The values of shear modulus, bulk modulus and density shown here for 11 crystals of space group P-3m1 were obtained from calculations with MACE-MPA-0, run in MACE.

| crystal | shear modulus (GPa) | bulk modulus (GPa) | density (g/cm³) |
|---|---|---|---|
| In2AuSb3 | 11.26 | 43 | 8.0 |
| SnSiO4 | 14.28 | 90 | 2.6 |
| LuY | 22.94 | 50 | 7.2 |
| LaYAu2O4 | 27.78 | 105 | 7.8 |
| BaMg2As2 | 31.64 | 51 | 4.1 |
| Ti2NbAl3 | 42.92 | 123 | 4.5 |
| SrCaO2 | 47.76 | 94 | 4.2 |
| Co2PdSi6 | 51.35 | 175 | 5.2 |
| Al3Ga4InO12 | 75.43 | 185 | 5.2 |
| LuY2N3 | 123.79 | 160 | 7.6 |
| LuSc2N3 | 160.25 | 196 | 7.0 |

The density and the shear modulus vary largely independently of one another across the table. Among these crystals, In2AuSb3 has the highest density, 8.0 g/cm³, and SnSiO4 has the lowest, 2.6 g/cm³.